# Films with (11-20) faces compared by minimum direct gap and electron affinity

Below are 9 films with (11-20) faces with their minimum direct gap and electron affinity, all calculated with LDA using SIESTA. Structures: relaxed with HSE06 before the calculations reported here.

```
crystal            crystal structure    film  minimum direct gap (eV)  electron affinity (eV)
CuScO2(11-20)                   R-3m   6.4 Å                     2.60                   2.314
Zn2Cd2SeS3(11-20)                R3m   6.0 Å                     2.00                   3.939
MgSnPbSe3(11-20)                P3m1   4.1 Å                     1.95                   3.354
RbGaSbH(11-20)                  P3m1   8.7 Å                     1.61                   2.612
ZnHgS2(11-20)                    R3m   7.9 Å                     1.58                   4.489
BaMg2As2(11-20)                P-3m1   8.9 Å                     1.30                   2.650
ZnInAsSe(11-20)                  R3m  12.5 Å                     1.02                   4.346
ZnInAsTe(11-20)                  R3m   6.4 Å                     0.79                   4.426
Mg3N2(11-20)                    R-3c  10.8 Å                     0.66                   2.092
```

Of these, CuScO2(11-20) has the largest minimum direct gap (2.60 eV) and Mg3N2(11-20) the smallest minimum direct gap (0.66 eV). In this table, electron affinity and minimum direct gap show no clear relation. The mean minimum direct gap is 1.04 eV among the 3 crystals that contain arsenic and 1.73 eV among the rest. ZnHgS2(11-20) and ZnInAsTe(11-20) have nearly the same electron affinity (4.489 eV and 4.426 eV), but their minimum direct gap differs clearly: 1.58 eV against 0.79 eV.